We ran PBEsol calculations in VASP for 16 crystals that contain zirconium. The table gives the resulting mean nearest-neighbour distance, formation energy and density for each of them.

```
crystal             mean nearest-neighbour distance (Å)  formation energy (eV/atom)  density (g/cm³)
ZrTi2Pb3O9 (Pmm2)                                2.0209                       −2.46             7.93
Nd2Zr2O7 (Fd-3m)                                 2.1430                       −3.54             6.50
ZrW3C2 (P6_3/mmc)                                2.2699                        0.11            13.87
ZrSe2 (I4_1/amd)                                 2.6478                       −1.20             5.42
LaZrNO2 (Pmma)                                   2.1432                       −2.75             6.47
ZrGe3Sn2O9 (Cmmm)                                2.0328                       −1.54             5.65
Zr2HfTaO8 (P-4m2)                                2.0658                       −3.28             8.57
Zr2TaWSi4 (Pmmm)                                 2.5998                       −0.33             8.51
Zr4AlN3 (P6_3/mmc)                               2.3460                       −1.61             6.46
Sr2ZrO4 (I4/mmm)                                 2.1600                       −3.21             5.13
Zr3Hf3SiC2N3 (Cm)                                2.2458                       −1.26             9.57
BaSr3Zr2O8 (Amm2)                                2.1793                       −3.21             5.40
Zr2WMo3N6 (P3m1)                                 2.1804                       −0.87             9.73
ZrGe (Cmcm)                                      2.7559                       −0.61             6.54
BaZrAl2O6 (P4/mmm)                               1.9984                       −3.00             6.01
ZrHfGe2Se8 (C222)                                2.5511                       −0.53             5.33
```

The formation energy spans from −3.54 eV/atom for Nd2Zr2O7 up to 0.11 eV/atom for ZrW3C2. As a rule, though not without exceptions, a crystal with a higher formation energy in this table also has a larger mean nearest-neighbour distance. Compare ZrGe3Sn2O9 with BaSr3Zr2O8: the formation energy is higher for ZrGe3Sn2O9 (−1.54 eV/atom against −3.21 eV/atom), while the mean nearest-neighbour distance is smaller (2.0328 Å against 2.1793 Å). For the 8 entries that contain oxygen, the mean formation energy comes to −2.87 eV/atom, while the remaining crystals average −0.79 eV/atom.